**Films with (100) faces and their electron affinity and minimum direct gap**

Let's start with the table. It has 10 films with (100) faces, and the electron affinity and minimum direct gap for each come from calculations with LDA in VASP 6.6.1. Before these calculations, the crystal structures had already been relaxed with PBEsol.

```
crystal         crystal structure             film  electron affinity (eV)  minimum direct gap (eV)
Pb5Te2Se3(100)               C2/m           19.1 Å                    4.33                     0.67
Si5Ge(100)                   Imm2  7.8 Å, H-capped                    3.73                     1.08
SnO2(100)                P4_2/mnm           11.9 Å                    6.91                     1.44
Al2AsP(100)                Pmn2_1            3.9 Å                    4.01                     2.01
GeO2(100)                  rutile            4.4 Å                    6.43                     2.68
ZrTiO4(100)                  C2/m           12.1 Å                    4.71                     3.05
AlGaO3(100)                  C2/m            5.8 Å                    4.12                     3.05
SiGeO4(100)               P-42_1m            4.3 Å                    5.95                     3.14
MgTa2O6(100)             P4_2/mnm            7.1 Å                    5.17                     3.17
ZrO2(100)                P4_2/nmc            7.2 Å                    2.81                     3.44
```

If you try to match minimum direct gap against electron affinity, nothing systematic comes out here. For the electron affinity, the 7 crystals that contain oxygen give a mean of 5.16 eV, and all the others a mean of 4.02 eV.